The table lists maximum atomic spin moment and maximum gap near the Fermi level for 15 point defects in crystals that contain oxygen, calculated with LDA in Quantum ESPRESSO. The geometries of the crystals come from an earlier relaxation with PBE.

<table>
<tr><th>crystal</th><th>crystal structure</th><th>defect</th><th>max. spin moment of an atom (μB)</th><th>max. gap near the Fermi level (eV)</th></tr>
<tr><td>Sr2MgMoO6</td><td>I4/m</td><td>Mg-on-Mo antisite, cell of 40 atoms</td><td>0.00</td><td>2.13</td></tr>
<tr><td>Cs2HgO2</td><td>I4/mmm</td><td>Cs vacancy, −2% biaxial strain in the (001) plane, cell of 24 atoms</td><td>0.10</td><td>2.09</td></tr>
<tr><td>Mg2Cd3O5</td><td>C2/m</td><td>Mg vacancy, cell of 29 atoms</td><td>0.17</td><td>0.61</td></tr>
<tr><td>YTaO4</td><td>P2/c</td><td>Hf-doped, cell of 24 atoms</td><td>0.18</td><td>3.92</td></tr>
<tr><td>LiHO</td><td>–</td><td>Li vacancy, sheet, cell of 23 atoms</td><td>0.18</td><td>3.73</td></tr>
<tr><td>Y2TaNbO8</td><td>C2</td><td>Nb interstitial, cell of 25 atoms</td><td>0.20</td><td>2.22</td></tr>
<tr><td>SiO2</td><td>C2</td><td>Sb-doped, cell of 24 atoms</td><td>0.20</td><td>3.50</td></tr>
<tr><td>Y2O3</td><td>Ia-3</td><td>Y vacancy (site 2 of 2), cell of 39 atoms</td><td>0.25</td><td>4.09</td></tr>
<tr><td>Sr2CaO3</td><td>P-3m1</td><td>Ca vacancy, −2.4% biaxial strain in the (0001) plane, cell of 23 atoms</td><td>0.25</td><td>3.37</td></tr>
<tr><td>HfO2</td><td>–</td><td>Hf vacancy, sheet, cell of 35 atoms</td><td>0.41</td><td>4.42</td></tr>
<tr><td>Al2GaInO6</td><td>R3</td><td>In vacancy, cell of 39 atoms</td><td>0.42</td><td>2.83</td></tr>
<tr><td>MgTa2O6</td><td>P4_2/mnm</td><td>Mo-doped, cell of 36 atoms</td><td>0.49</td><td>1.81</td></tr>
<tr><td>HfGeO4</td><td>I4_1/a</td><td>Nb-doped, cell of 24 atoms</td><td>0.50</td><td>2.93</td></tr>
<tr><td>ZrHfO4</td><td>P-4m2</td><td>Hf vacancy, cell of 23 atoms</td><td>0.60</td><td>3.15</td></tr>
<tr><td>CaGe2O5</td><td>P-1</td><td>Ge vacancy (site 3 of 3), cell of 31 atoms</td><td>0.73</td><td>2.30</td></tr>
</table>

Among these crystals, the Ge vacancy in CaGe2O5 has the largest maximum atomic spin moment, 0.73 μB, and the Mg-on-Mo antisite in Sr2MgMoO6 has the smallest, 0.00 μB. The maximum gap near the Fermi level and the maximum atomic spin moment vary largely independently of one another across the table. Averaged over the 3 crystals that contain hafnium, the maximum atomic spin moment is 0.50 μB, while the remaining crystals average 0.26 μB.